Computed electron affinity, band gap and ionisation energy for films with (010) faces that contain oxygen

The table below lists the electron affinity, band gap and ionisation energy of 20 films with (010) faces that contain oxygen, calculated with r2SCAN in VASP. The geometries had been optimized with PBEsol prior to the calculations reported here.

| crystal | crystal structure | film | electron affinity (eV) | band gap (eV) | ionisation energy (eV) |
|---|---|---|---|---|---|
| LaLuY2O6(010) | – | 8 Å, Lu at the surface | 1.7 | 3.1 | 4.76 |
| ZrHfO4(010) | Pc | 15.1 Å | 3.4 | 4.0 | 7.38 |
| TaNbO5(010) | P2_1/m | 9.6 Å | 4.0 | 2.5 | 6.45 |
| HfTiO4(010) | P2_1/m | 7.7 Å | 3.4 | 4.3 | 7.77 |
| NbNO(010) | P2_1/c | 10.0 Å | 2.0 | 1.1 | 3.11 |
| PtGeO3(010) | Cc | 17.6 Å | 5.3 | 0.7 | 5.94 |
| ZrHfSO3(010) | – | 10 Å, S at the surface | 4.6 | 2.7 | 7.27 |
| Si2N2O(010) | Cmc2_1 | 8.3 Å | 3.3 | 3.5 | 6.81 |
| Al2SiGeO7(010) | Cm | 11.8 Å | 3.9 | 3.6 | 7.47 |
| SiO2(010) | Pna2_1 | 10.6 Å | 4.0 | 4.3 | 8.35 |
| Ta2O5(010) | Cmmm | 19.5 Å | 4.5 | 1.3 | 5.86 |
| K2PdO2(010) | Immm | 5.3 Å | 1.2 | 0.3 | 1.48 |
| LaYO3(010) | P2_1/m | 3.8 Å | 1.1 | 3.7 | 4.80 |
| Al2O3(010) | Pbcn | 9.6 Å | 3.5 | 3.2 | 6.66 |
| ZrO2(010) | Pnma | 8.0 Å | 2.5 | 5.1 | 7.57 |
| SiGeN2O(010) | Cm | 4.5 Å | 5.4 | 1.2 | 6.54 |
| TiO2(010) | Pbca | 13.8 Å | 5.5 | 2.7 | 8.16 |
| Sr2ZnWO6(010) | P2_1/c | 8.4 Å | 3.5 | 2.6 | 6.05 |
| La3B3S2O7(010) | – | 8 Å, S at the surface | 3.3 | 2.3 | 5.56 |
| MgZn3O4(010) | Cm | 6.5 Å | 3.8 | 2.3 | 6.12 |

Crystals with a higher ionisation energy tend to have a larger band gap as well. SiGeN2O(010) and LaLuY2O6(010) run against this tendency. SiGeN2O(010) has the higher ionisation energy of the two (6.54 eV and 4.76 eV), while its band gap is smaller (1.2 eV and 3.1 eV). Averaged over the 3 crystals that contain zirconium, the band gap is 3.9 eV. For the remaining crystals the mean is 2.5 eV. Although the ionisation energy of Al2O3(010) (6.66 eV) is close to that of SiGeN2O(010) (6.54 eV), their band gap differs clearly: 3.2 eV against 1.2 eV.